**Worked example: band gaps of crystals that contain chlorine**

For this exercise we calculated the band gaps of 11 crystals that contain chlorine with HSE06, using VASP 6.6.1, and collected the results in the table. We did not relax the structures again, since they had already been relaxed with PBEsol. Mind that the mean atomic mass was not calculated in the same sense as the other columns: it is fixed by the chemical formula.

| crystal | structure | mean atomic mass (u) | band gap (eV) |
|---|---|---|---|
| Na4Cl3F | Pm-3m | 27.2 | 6.7 |
| KNa2Cl3 | Immm | 31.9 | 6.4 |
| Na6Se2ClO8F | Fm-3m | 26.6 | 5.8 |
| CsSrBr2Cl | Pm | 83.2 | 5.7 |
| NdClO | Cmme | 65.2 | 4.6 |
| Cs2SeCl6 | Fm-3m | 61.9 | 3.4 |
| K2TeCl6 | Fm-3m | 46.5 | 3.3 |
| Rb2ScAgCl6 | P4/mmm | 53.6 | 3.2 |
| CsSr2AsCl2 | P-6m2 | 75.7 | 1.1 |
| Cs2InAgBr3Cl3 | Cmmm | 83.5 | 0.2 |
| Cs2AgSbCl6 | P4/mmm | 70.8 | 0.0 |

Compare the mean atomic mass with the band gap: where the first is higher, the second is usually smaller. A counterexample is found in CsSrBr2Cl and Rb2ScAgCl6: 83.2 u against 53.6 u in mean atomic mass, so CsSrBr2Cl has the higher mean atomic mass, but 5.7 eV against 3.2 eV in band gap, so its band gap is larger.